**The change in volume per atom and distance to the site's neighbours of point defects in crystals that contain magnesium from calculation**

We calculated the change in volume per atom and distance to the site's neighbours of 19 point defects in crystals that contain magnesium with MACE-MPA-0 in MACE. The table collects the results.

| crystal | crystal structure | defect | change in volume (%) | mean distance to neighbours (Å) |
|---|---|---|---|---|
| MgSiN2 | Pna2_1 | 12.5% Se | 11.3 | 2.317 |
| MgZnIn4O8 | F-43m | 12.5% F | 4.2 | 2.366 |
| MgZnSi2N4 | P2_1 | S-doped, cell of 32 atoms | 4.2 | 2.178 |
| Mg3ZnF8 | Pmmm | Ag-doped, cell of 36 atoms | 3.1 | 2.232 |
| Mg3Al2N4 | C2/c | 16.7% Na | 2.9 | 2.513 |
| MgI2O6 | P2_1 | 8.33% F | 2.8 | 2.043 |
| MgSe | wurtzite | Na-doped, cell of 36 atoms | 2.5 | 2.788 |
| MgZn5O6 | P3m1 | In-doped, cell of 36 atoms | 2.1 | 2.103 |
| Mg2Pt3O8 | R-3m | In-doped, cell of 26 atoms | 2.0 | 2.246 |
| Mg5Zn3O8 | R3m | 4.17% F | 1.3 | 2.300 |
| MgZn2O3 | Cm | 12.5% Ga | 0.8 | 1.904 |
| MgGa2O4 | Imma | Zn-doped, cell of 28 atoms | 0.7 | 2.109 |
| Mg3ZnO4 | C2/m | 6.25% N | 0.5 | 2.099 |
| MgPbSeS | P-6m2 | 12.5% Al, +1.6% biaxial strain in the (0001) plane | 0.3 | 2.676 |
| MgZnO2 | P3m1 | 5.56% N, +0.8% biaxial strain in the (0001) plane | 0.2 | 1.990 |
| MgBe4Se4S | Imm2 | P-doped, cell of 50 atoms | 0.2 | 2.291 |
| MgZn5S6 | Cm | Cu-doped, cell of 36 atoms | 0.0 | 2.326 |
| MgPb2SeS2 | Immm | Al-doped, cell of 30 atoms | -0.6 | 2.584 |
| Ba2MgGa7 | P-4m2 | 25% La | -2.8 | 3.507 |

For these crystals, distance to the site's neighbours and change in volume per atom are not clearly related. With almost equal distance to the site's neighbours (2.317 Å vs. 2.326 Å), MgSiN2 with 12.5% Se and Cu-doped MgZn5S6 still differ clearly in change in volume per atom (11.3 % vs. 0.0 %). The distance to the site's neighbours ranges from 1.904 Å for MgZn2O3 with 12.5% Ga to 3.507 Å for Ba2MgGa7 with 25% La.